The minimum direct gap, ionisation energy and electron affinity given here for 13 films that contain gallium are calculated values (WC, SIESTA). The structures used in these calculations had previously been relaxed with PBE.

| crystal | crystal structure | film | minimum direct gap (eV) | ionisation energy (eV) | electron affinity (eV) |
|---|---|---|---|---|---|
| AlGaInP3(010) | Cm | 4.0 Å | 2.076 | 5.564 | 3.5 |
| GaInO3(0001) | R-3 | 14.3 Å | 1.533 | 6.146 | 4.6 |
| SrGa2H2(11-20) | P-3m1 | 4.4 Å | 0.439 | 3.326 | 3.0 |
| GaAlP2(11-20) | R3m | 7.8 Å | 1.679 | 5.429 | 4.1 |
| Ga5Sb4As(100) | Imm2 | 8.7 Å | 0.824 | 4.550 | 3.9 |
| Al2Ga2AsP3(010) | Cm | 9.8 Å | 1.759 | 5.378 | 3.9 |
| Ga2InAs3(11-20) | P3m1 | 8.4 Å | 1.064 | 4.915 | 3.9 |
| AlGa2N3(11-20) | P3m1 | 4.8 Å | 1.363 | 5.371 | 4.1 |
| Ga4InAs5(100) | Imm2 | 8.3 Å | 1.134 | 4.916 | 3.8 |
| GaAlAs2(11-20) | R3m | 6.1 Å | 0.488 | 5.146 | 4.8 |
| Ga3AlN4(010) | Cm | 4.8 Å | 1.385 | 5.503 | 4.1 |
| AlGa2P3(11-20) | P3m1 | 5.8 Å | 0.605 | 5.409 | 4.9 |
| GaBP2(11-20) | P3m1 | 7.1 Å | 1.213 | 5.147 | 4.2 |

A larger minimum direct gap is mostly accompanied by a higher ionisation energy in this table. An exception is Al2Ga2AsP3(010): its minimum direct gap is larger than that of Ga3AlN4(010) (1.759 eV against 1.385 eV), yet its ionisation energy is lower (5.378 eV against 5.503 eV). The same deviation occurs for Ga4InAs5(100) relative to AlGa2P3(11-20). The larger minimum direct gap belongs to Ga4InAs5(100) (1.134 eV vs. 0.605 eV), but its ionisation energy is lower (4.916 eV vs. 5.409 eV). AlGaInP3(010) has the largest minimum direct gap of all entries, 2.076 eV, while SrGa2H2(11-20) has the smallest minimum direct gap, 0.439 eV.